Calculated density and mean nearest-neighbour distance for crystals of space group P4/mmm

Here you will find calculated values of the density and mean nearest-neighbour distance for 10 crystals of space group P4/mmm. The calculations were done with RPBE in GPAW. Volumes calculated with RPBE tend to be slightly larger than measured ones. The densities are therefore slightly too low.

| crystal | density (g/cm³) | mean nearest-neighbour distance (Å) |
|---|---|---|
| ZrHfN2 | 10.215 | 2.295 |
| HfTiN2 | 9.566 | 2.222 |
| TaWSi4 | 9.164 | 2.661 |
| FeSn2 | 7.605 | 2.783 |
| Ga2Fe | 6.940 | 2.583 |
| InSb | 6.799 | 3.363 |
| SnSb | 6.589 | 3.105 |
| K2TaNbO6 | 5.575 | 2.193 |
| AlSb | 5.389 | 3.105 |
| Al3Co | 3.994 | 2.569 |

The mean nearest-neighbour distance ranges from 2.193 Å for K2TaNbO6 to 3.363 Å for InSb. In this table, the density and the mean nearest-neighbour distance show no clear relation to each other.